Listed here are 7 crystals that contain calcium with their band gaps. These are calculated values, obtained with WC in Elk 10.4.9, not measurements. The crystal structures were relaxed beforehand with PBEsol, a different method from the one used for the values here. The mean atomic mass listed here follows from the formula alone and is not an output of the calculations.

```
crystal      structure  band gap (eV)  mean atomic mass (u)
SrCaHg2        Heusler           0.00                 132.2
CaMg2As2         P-3m1           1.16                  47.7
CaMg2Bi2         P-3m1           0.52                 101.3
Ca2Si     antifluorite           0.48                  36.1
CaCu5           P6/mmm           0.00                  59.6
CaMg2Sb2         P-3m1           0.71                  66.4
CaGe2             R-3m           0.00                  61.8
```

The band gap falls at every step along CaMg2As2 1.16 eV, CaMg2Sb2 0.71 eV, CaMg2Bi2 0.52 eV. In this series one element is replaced by the next one down its group, and nothing else changes. For these crystals the mean atomic mass and the band gap appear unrelated, at least in any way that is clear from the table. Averaged over the 3 crystals that contain magnesium, the band gap is 0.80 eV, compared with 0.12 eV for the rest.